For 7 crystals of the NiAs type, the volume per atom and lattice parameter c were calculated with rev-vdW-DF2, using VASP. The results are collected in the table that follows.

| crystal | volume per atom (Å³) | c (Å) |
|---|---|---|
| BS | 10.88 | 5.43 |
| MoN | 9.95 | 5.68 |
| ScS | 17.80 | 6.38 |
| MoP | 14.44 | 6.43 |
| GeS | 20.33 | 6.74 |
| GeSe | 22.95 | 6.95 |
| GeTe | 27.47 | 7.32 |

Of all the entries, GeTe shows the largest volume per atom and MoN the smallest: 27.47 Å³ against 9.95 Å³. A larger lattice parameter c usually goes along with a larger volume per atom, although the pattern is not strict. The trend fails for MoN against BS: MoN leads in lattice parameter c (5.68 Å against 5.43 Å), but its volume per atom is smaller (9.95 Å³ against 10.88 Å³). For the 3 members of the table that contain germanium, the mean volume per atom comes to 23.58 Å³. The other crystals reach a mean of 13.27 Å³.